Below are the lattice parameter c and mean nearest-neighbour distance of 7 crystals of space group P6_322 that contain nitrogen. These were computed, not measured. We used r2SCAN as run in the unnamed plane-wave code.

<table>
<tr><th>crystal</th><th>c (Å)</th><th>mean nearest-neighbour distance (Å)</th></tr>
<tr><td>Zr3N</td><td>5.2704</td><td>2.267</td></tr>
<tr><td>Mg3N</td><td>5.1191</td><td>2.167</td></tr>
<tr><td>W3N</td><td>4.7327</td><td>2.093</td></tr>
<tr><td>Mo3N</td><td>4.7490</td><td>2.078</td></tr>
<tr><td>Ti3N</td><td>4.8253</td><td>2.067</td></tr>
<tr><td>V3N</td><td>4.5508</td><td>1.958</td></tr>
<tr><td>Ni3N</td><td>4.2401</td><td>1.865</td></tr>
</table>

Of all the crystals, Zr3N reached the largest lattice parameter c: 5.2704 Å. Ni3N had the smallest lattice parameter c: 4.2401 Å. A larger mean nearest-neighbour distance generally went with a larger lattice parameter c. This was a tendency, not a strict rule. An exception appeared with W3N. Its mean nearest-neighbour distance of 2.093 Å exceeded the 2.067 Å of Ti3N. Its lattice parameter c of 4.7327 Å was nonetheless smaller than that of Ti3N, which was 4.8253 Å.